## Crystals that contain barium: maximum atomic spin moments

Below you'll find maximum atomic spin moments for 7 crystals that contain barium. These are calculated values (PBE+U, run in VASP). Mean atomic mass is just worked out from the formula, so it isn't a computed result like the other columns.

```
crystal	mean atomic mass (u)	max. spin moment of an atom (μB)
Ba4TaVO8 (C2/m)	64.9	1.76
Ba4VO6 (R-3c)	63.3	0.99
Ba5VSn4O15 (Cmmm)	58.1	1.14
Ba2SrCr2O7 (I4/mmm)	48.2	2.09
Ba4Fe6WO16 (C2)	49.0	4.19
BaCa4V5O15 (P1)	31.7	1.00
Ba3LuV2O9 (P6_3/mmc)	55.5	0.48
```

The largest maximum atomic spin moment here belongs to Ba4Fe6WO16, at 4.19 μB. The smallest maximum atomic spin moment belongs to Ba3LuV2O9, at 0.48 μB. Comparing the mean atomic mass with the maximum atomic spin moment across the table, there is no clear pattern. With 48.2 u and 49.0 u, Ba2SrCr2O7 and Ba4Fe6WO16 are almost level in mean atomic mass. Their maximum atomic spin moment is another matter: 2.09 μB against 4.19 μB.